**Films with (001) faces and their mean nearest-neighbour distance, work function, density of states near the Fermi level and surface energy**

For 10 films with (001) faces we ran PBE calculations in Quantum ESPRESSO 7.5. The table shows the resulting mean nearest-neighbour distance, work function, density of states near the Fermi level and surface energy.

```
crystal       crystal structure    film  mean nearest-neighbour distance (Å)  work function (eV)  DOS within 0.2 eV of the Fermi level (states/eV per atom)  surface energy (J/m²)
CoMoSi(001)                Pnma  10.4 Å                               2.3551                4.43                                                        0.9                  2.867
HfTi4N5(001)               Immm  22.9 Å                               2.0991                3.04                                                        0.4                  2.593
NiB(001)                   Cmcm   6.0 Å                               1.9290                5.14                                                        0.4                  2.502
NbPdSi(001)                Pnma  15.0 Å                               2.5236                4.21                                                        0.7                  2.197
Ni2Ge(001)                 Pnma  14.6 Å                               2.3919                4.48                                                        0.5                  1.549
TiGe2(001)                 Fddd   4.4 Å                               2.5988                3.81                                                        0.6                  1.299
Al5Cd(001)                 P2/m  21.6 Å                               2.8683                4.05                                                        0.4                  0.812
ScP(001)              rock salt  13.3 Å                               2.6209                4.40                                                        0.1                  0.747
CuAuSn2(001)               Pnnm   8.7 Å                               2.7074                4.41                                                        0.4                  0.681
In(001)                  I4/mmm   9.2 Å                               3.3787                3.90                                                        0.5                  0.373
```

Crystals with a higher surface energy tend to have a smaller mean nearest-neighbour distance, though not in every case. Not every pair follows this. For CoMoSi(001) the surface energy is 2.867 J/m² and the mean nearest-neighbour distance is 2.3551 Å. For NiB(001) they are 2.502 J/m² and 1.9290 Å. So the higher surface energy here comes with the larger mean nearest-neighbour distance.